### Calculated maximum zone-centre phonon frequency without LO shift, lattice parameter b, lattice parameter a and minimum optical phonon frequency of crystals of space group Fddd that contain silicon

Listed here are 6 crystals of space group Fddd that contain silicon together with their maximum zone-centre phonon frequency without LO shift, lattice parameter b, lattice parameter a and minimum optical phonon frequency, each value having been calculated at the PET-MAD-S 1.6 level in UPET 0.3.1.

| crystal | max. phonon at Γ, no LO shift (cm⁻¹) | b (Å) | a (Å) | min. optical phonon at Γ (cm⁻¹) |
|---|---|---|---|---|
| TiSi2 | 425.53 | 8.2141 | 4.7628 | 201.49 |
| VSi2 | 491.10 | 7.8812 | 4.5164 | 197.42 |
| NbSi2 | 410.91 | 8.3735 | 4.7905 | 186.84 |
| ZrSi2 | 347.94 | 8.7206 | 5.1147 | 156.45 |
| HfSi2 | 348.77 | 8.5620 | 5.0361 | 127.74 |
| TaSi2 | 418.60 | 8.3159 | 4.7647 | 114.15 |

Of all the entries, ZrSi2 shows the largest lattice parameter a (5.1147 Å) and VSi2 the smallest (4.5164 Å). Ordered by maximum zone-centre phonon frequency without LO shift, the crystals appear in exactly the reverse sequence of their order by lattice parameter a. Descending one group, as in TiSi2 4.7628 Å, ZrSi2 5.1147 Å, HfSi2 5.0361 Å, the lattice parameter a neither rises nor falls consistently.